Using GPAW 26.7.0, LDA calculations were carried out for 10 crystals of three elements. The table holds their calculated band gaps. The geometries came from an earlier relaxation with r2SCAN+D3(BJ). The mean atomic masses were derived from the formulas alone.

```
crystal            mean atomic mass (u)  band gap (eV)
Be4I5Br3 (P1)                        76           4.50
MgAu2F12 (P-4m2)                     43           1.09
W2Se3S (Pmc2_1)                     106           0.90
Mo2Se3S (P2/m)                       77           0.72
Mo2TeS3 (Cm)                         69           0.65
GeSn2Se6 (C2/m)                      87           0.20
Pt4Se5S3 (P3m1)                     106           0.00
HfTi3Se8 (P-3m1)                     79           0.00
WMoTe4 (P2_1/m)                     132           0.00
Mo2Te3Se (P2_1/m)                   109           0.00
```

For Be4I5Br3 the mean atomic mass was 76 u and the band gap 4.50 eV. For Mo2Se3S the mean atomic mass was close, at 77 u, but the band gap was 0.72 eV. The band gap mostly fell as the mean atomic mass rose across the table. W2Se3S (mean atomic mass 106 u, band gap 0.90 eV) and HfTi3Se8 (mean atomic mass 79 u, band gap 0.00 eV) did not fit: the crystal with the higher mean atomic mass had the larger band gap.